## Calculated lattice parameter a and elastic constant C11 of crystals with the Heusler structure

For 19 crystals with the Heusler structure, the lattice parameter a and elastic constant C11 were calculated with PBEsol, using VASP 6.6.1, and are collected in the table.

```
crystal  a (Å)  C11 (GPa)
Cs2BrCl   8.33      33.73
Ca2AgSb   7.44      81.09
Lu2MgGa   7.05      79.20
LiPdSn2   6.68      96.45
LiSc2Rh   6.49     148.11
HfInRh2   6.40     173.14
TiGaAu2   6.38     150.74
LiAg2Ge   6.30      92.07
Li2CuSb   6.25      37.81
V2ReW     6.05     496.74
ZrGaCo2   5.98     263.19
NiRuGe2   5.96     185.73
NbGaFe2   5.84     383.88
LiGa2Ni   5.83     134.02
TiGaNi2   5.81     219.10
MnGaNi2   5.71     190.23
VAlCo2    5.68     318.29
GaFeCo2   5.64     285.27
CrBe2Co   5.29     211.54
```

Of the listed crystals, V2ReW has the highest elastic constant C11, at 496.74 GPa, and Cs2BrCl the lowest, at 33.73 GPa. Where the lattice parameter a is larger, the elastic constant C11 is usually lower.

An exception is seen for V2ReW and MnGaNi2: V2ReW has the larger lattice parameter a of the two (6.05 Å against 5.71 Å), yet its elastic constant C11 is higher (496.74 GPa against 190.23 GPa). A second departure is seen between NbGaFe2 and CrBe2Co. The lattice parameter a is larger for NbGaFe2 (5.84 Å) than for CrBe2Co (5.29 Å), whereas the elastic constant C11 is higher for NbGaFe2 (383.88 GPa) than for CrBe2Co (211.54 GPa). For V2ReW and NiRuGe2, the values of lattice parameter a lie close together (6.05 Å, 5.96 Å), whereas those of elastic constant C11 do not (496.74 GPa, 185.73 GPa). Averaged over the 5 crystals that contain lithium, the elastic constant C11 is 101.69 GPa. The remaining crystals average 219.42 GPa.